None of the values below were measured. The elastic constant C12 and elastic constant C13 of these 10 crystals that contain silicon were calculated with LDA in the unnamed plane-wave code.

| crystal | C12 (GPa) | C13 (GPa) |
|---|---|---|
| LuNbSiGeO8 (I-4m2) | 81.8 | 149 |
| MoSi2 (P6_222) | 84.5 | 135 |
| Zn8SiGe2Sn (I4/mmm) | 61.7 | 77 |
| MgSiN2 (R3m) | 111.4 | 66 |
| Si3Ge (P-4m2) | 32.6 | 60 |
| Si2Sn3C (I-4m2) | 43.3 | 58 |
| Si2Pb3C (I-4m2) | 40.5 | 48 |
| Si11C (R3) | 59.7 | 41 |
| Mg8SiGe2Sn (I4/mmm) | 27.1 | 27 |
| SiO2 (P4_12_12) | 4.7 | -10 |

As a rule, elastic constant C13 and elastic constant C12 rise together in this table. Si3Ge and Si11C go against this tendency. Si3Ge has the higher elastic constant C13 (60 GPa against 41 GPa), yet its elastic constant C12 is lower than that of Si11C: 32.6 GPa compared with 59.7 GPa. MgSiN2 tops the list for elastic constant C12 with 111.4 GPa, while SiO2 comes last with 4.7 GPa.